Calculated band gaps for crystals that contain aluminium

For this table I ran VASP 6.6.1 with HSE06+D3(BJ) on 12 crystals that contain aluminium and took their band gaps from the output. Before these calculations I had relaxed the crystal structures with PBE. Keep in mind that the mean atomic mass is not a computed result. It is fixed by the composition.

```
crystal            mean atomic mass (u)  band gap (eV)
Al4C3 (R-3m)                         21            2.2
AlGaO3 (R-3)                         29            5.6
Al2Ga2P3N (Fmm2)                     38            1.9
InAlN2 (P3m1)                        42            2.0
AlInS3 (P6_3/mmc)                    48            2.0
AlInS3 (R3c)                         48            2.4
Al3InAs4 (P-43m)                     62            2.0
AlGa2As3 (P3m1)                      65            1.4
AlIn3As3P (Pm)                       78            1.0
Al3InSb4 (P-43m)                     85            1.5
AlIn5Sb6 (P3m1)                     111            0.4
AlGaBi2 (P3m1)                      129            0.0
```

AlGaO3 comes out on top in band gap at 5.6 eV, while AlGaBi2 sits at the bottom with 0.0 eV. Where the mean atomic mass is higher, the band gap is mostly smaller. AlInS3 (R3c) and Al2Ga2P3N don't fit the trend. Although AlInS3 (R3c) has the higher mean atomic mass (48 u versus 38 u), its band gap is larger: 2.4 eV against 1.9 eV.